### Calculated minimum direct gap and electron affinity for films that contain oxygen

Calculations with PBE+D4 in CP2K supplied the minimum direct gap and electron affinity for the 13 films that contain oxygen listed here. The geometries were not optimised in these calculations but taken from an earlier relaxation with PBEsol.

```
crystal         crystal structure    film  minimum direct gap (eV)  electron affinity (eV)
SrO(001)                rock salt   7.7 Å                      2.5                   0.996
Ca4P2O(100)                I4/mmm   4.5 Å                      1.2                   1.804
Li2HIO(001)                  Pnma   6.5 Å                      4.1                   1.931
Sr4Sb2O(100)               I4/mmm   9.9 Å                      0.4                   2.273
Cs2BrClO6(010)                 Cm  12.8 Å                      4.1                   2.372
Si2N2O(010)                Cmc2_1   8.3 Å                      3.1                   3.554
AlBiO3(11-20)                 R3c  10.7 Å                      2.3                   3.809
InCuO2(11-20)            P6_3/mmc   6.6 Å                      0.2                   4.373
SiO2(0001)                 P3_221   9.1 Å                      4.0                   4.449
ZnO(10-10)               wurtzite   5.6 Å                      1.4                   4.513
Ag2O(111)                   Pn-3m   5.4 Å                      0.7                   4.671
Ga2O3(100)                   C2/m  17.9 Å                      2.3                   4.769
CaSb2O6(11-20)              P-31m   5.3 Å                      1.8                   5.452
```

The electron affinity ranges from 0.996 eV for SrO(001) to 5.452 eV for CaSb2O6(11-20). In this table, the minimum direct gap and the electron affinity show no clear relation to each other.